Table of work function and density of states near the Fermi level for films that contain zirconium

For 13 films that contain zirconium we calculated work function and density of states near the Fermi level with LDA, using VASP 6.6.1, and collected the results in the table. These calculations start from structures that had already been relaxed with PBEsol.

| crystal | crystal structure | film | work function (eV) | DOS within 0.2 eV of the Fermi level (states/eV per atom) |
|---|---|---|---|---|
| ZrTiSi2Ge2(110) | F222 | 6.5 Å | 4.50 | 0.51 |
| Zr2N(001) | rutile | 8.2 Å | 3.31 | 0.90 |
| ZrPtSi2(100) | Pmn2_1 | 6.1 Å | 4.53 | 0.51 |
| ZrP2(010) | Pnma | 5.2 Å | 4.41 | 0.25 |
| ZrHfN2(101) | I4_1/amd | 8.1 Å | 2.88 | 0.50 |
| ZrC(110) | rock salt | 8.3 Å | 3.83 | 0.48 |
| Zr2TaN3(10-10) | – | 8 Å, Ta at the surface | 4.04 | 0.36 |
| ZrHfSi2(010) | Pmc2_1 | 10.5 Å | 4.09 | 0.66 |
| ZrN(10-10) | – | 8 Å, Zr at the surface | 3.61 | 0.39 |
| Zr3Ga2(100) | P4/mbm | 7.3 Å | 3.96 | 1.43 |
| ZrAg(100) | P4/nmm | 8.6 Å | 3.75 | 0.93 |
| Sc2ZrN3(110) | – | 10 Å, Zr at the surface | 3.20 | 0.39 |
| Zr3Al(111) | Cu3Au type | 5.0 Å | 4.18 | 1.97 |

The highest density of states near the Fermi level in the table belongs to Zr3Al(111), at 1.97 states/eV per atom. At the other end is ZrP2(010), with 0.25 states/eV per atom. For these crystals, the density of states near the Fermi level and the work function show no evident connection.